**A table of crystals of two elements and their bulk modulus, formation energy and Debye temperature**

UPET 0.3.1 was used to compute the bulk modulus, formation energy and Debye temperature of 7 crystals of two elements with PET-OMAD-S. The table collects the results. One column needs no calculation. The mean atomic mass comes straight from the formula.

```
crystal,mean atomic mass (u),bulk modulus (GPa),formation energy (eV/atom),elastic Debye temperature (K)
Cu6Ag (C2/m),69.9,147.05,0.05,313.03
MgAg3 (Cu3Au type),87.0,89.33,-0.16,268.90
GaSb (R-3m),95.7,46.27,-0.05,222.74
Ge11Pb3 (R3m),101.5,49.92,0.17,208.36
Ge7Pb3 (R3m),113.0,47.13,0.21,189.30
Ta3Nb (P2/m),158.9,168.57,0.00,163.42
LaAu (CsCl type),167.9,73.97,-0.85,118.47
```

There is no obvious pattern between the formation energy and the bulk modulus in these data. Ta3Nb has the highest bulk modulus in the table, at 168.57 GPa. GaSb has the lowest, at 46.27 GPa.